What this table holds is the change in volume per atom and maximum gap near the Fermi level of 13 point defects in crystals that contain fluorine. None of it is measured: every value comes from PBEsol calculations run in GPAW 26.7.0.

```
crystal,crystal structure,defect,change in volume (%),max. gap near the Fermi level (eV)
BaIF,P4/nmm,25% S,-2.011,3.2
Cs2AgBiF6,Fm-3m,"In-doped, cell of 40 atoms",2.067,1.8
PbF2,Pnma,25% In,-3.125,2.1
SnF2,P4_12_12,"Sb-doped, cell of 24 atoms",-0.127,2.1
CaF2,fluorite,"Rh-doped, cell of 24 atoms",-0.835,2.5
NaF,rock salt,"Ba-doped, cell of 32 atoms",10.678,5.7
CdF2,I4/mmm,"6.25% O, −1.2% biaxial strain in the (001) plane",0.219,2.0
CsCdF3,cubic perovskite,25% Al,-1.329,2.9
CsRbNaScF6,F-43m,"K-doped, cell of 40 atoms",-1.594,7.1
SnPbF4,C222_1,"Sb-doped, cell of 24 atoms",-0.509,2.5
RbMnF3,cubic perovskite,"Cr-doped, cell of 40 atoms",-0.119,0.9
MoF3,R-3c,"W-doped, cell of 32 atoms",0.155,0.8
Cs2GeF6,Fm-3m,"Sn-doped, cell of 36 atoms",1.433,6.0
```

If you try to line up the maximum gaps near the Fermi level against the changes in volume per atom, no clear pattern comes out for these crystals. Of all the crystals here, the change in volume per atom is largest for Ba-doped NaF (10.678 %) and smallest for PbF2 with 25% In (-3.125 %).